# Lattice parameter a, band gap and density for crystals of space group P-6m2 that contain fluorine

The lattice parameter a, band gap and density given below for 6 crystals of space group P-6m2 that contain fluorine were obtained from PBE calculations performed with the unnamed code.

| crystal | a (Å) | band gap (eV) | density (g/cm³) |
|---|---|---|---|
| KCaCO3F | 5.16 | 4.36 | 2.53 |
| KSrCO3F | 5.32 | 4.10 | 2.93 |
| KCdCO3F | 5.13 | 1.78 | 3.74 |
| HfGaN2F | 3.43 | 1.54 | 7.86 |
| HfGaP2F | 3.86 | 0.00 | 5.64 |
| HfGaAs2F | 3.94 | 0.00 | 6.53 |

The values of lattice parameter a span the interval between 3.43 Å, for HfGaN2F, and 5.32 Å, for KSrCO3F. Crystals with a larger lattice parameter a generally have a lower density, although the trend is not without exceptions. The trend does not hold for KSrCO3F and KCaCO3F. The lattice parameter a is larger for KSrCO3F (5.32 Å) than for KCaCO3F (5.16 Å), but the density of KSrCO3F, 2.93 g/cm³, is higher than the 2.53 g/cm³ of KCaCO3F. Of the crystals listed, 3 contain potassium. Their lattice parameter a averages 5.20 Å, whereas the remaining crystals average 3.74 Å.

These results do not establish that every crystal considered can be produced, and a number of them remain purely hypothetical.